Band gap and mean nearest-neighbour distance for a set of crystals of space group Pmmn that contain oxygen

Values of band gap and mean nearest-neighbour distance for 6 crystals of space group Pmmn that contain oxygen are given below. They were calculated with GPAW at the PBEsol level. Mean atomic mass comes from the chemical formula, not from the calculations. Measured band gaps are usually larger than those from PBEsol.

| crystal | band gap (eV) | mean nearest-neighbour distance (Å) | mean atomic mass (u) |
|---|---|---|---|
| TiSiGe2O8 | 1.639 | 1.84 | 29 |
| MgCu2O3 | 0.000 | 1.94 | 33 |
| SiGe2SnO8 | 1.681 | 1.86 | 35 |
| SrCu2O3 | 0.000 | 2.01 | 44 |
| ZrSnO4 | 1.978 | 2.04 | 46 |
| ZrHfO4 | 4.163 | 2.07 | 56 |

A higher mean atomic mass tends to go with a larger band gap. This is a tendency, not a strict rule. An exception: SrCu2O3 has a higher mean atomic mass than TiSiGe2O8 (44 u against 29 u), yet its band gap of 0.000 eV is smaller than the 1.639 eV of TiSiGe2O8.